The values of density and volume per atom shown here for 8 crystals of space group Pm come from PBEsol calculations carried out in VASP. Unlike the other columns, the mean atomic mass comes straight from the formula rather than from the calculations.

```
crystal,mean atomic mass (u),density (g/cm³),volume per atom (Å³)
Mg2Sc2AlGaO8,25.94,3.9,10.999
Si2SnPbO8,42.51,6.8,10.368
TiNbWMoO8,45.71,6.9,11.018
Mg2Ge3Sn3O8,46.91,5.5,14.142
MnFe4Co,56.21,8.6,10.819
Li8Ga2Au4AsP,68.05,7.8,14.419
In2NiCu4Ag,81.30,9.6,14.122
HfNiSiGe,84.47,9.2,15.191
```

In this set, Mg2Sc2AlGaO8 has the lowest density, at 3.9 g/cm³, and In2NiCu4Ag the highest density, at 9.6 g/cm³. Crystals with a higher mean atomic mass mostly show a higher density as well, with some exceptions. This does not hold for Mg2Ge3Sn3O8 and Si2SnPbO8. The mean atomic mass of Mg2Ge3Sn3O8 is higher (46.91 u against 42.51 u), but its density of 5.5 g/cm³ is lower than the 6.8 g/cm³ of Si2SnPbO8. The lower density of Mg2Ge3Sn3O8 comes from the room its atoms take up. They occupy 14.142 Å³ each, compared with 10.368 Å³ in Si2SnPbO8, which more than offsets their greater mass. Of the crystals in the table, 4 contain oxygen. Their mean density is 5.8 g/cm³, while that of the others is 8.8 g/cm³.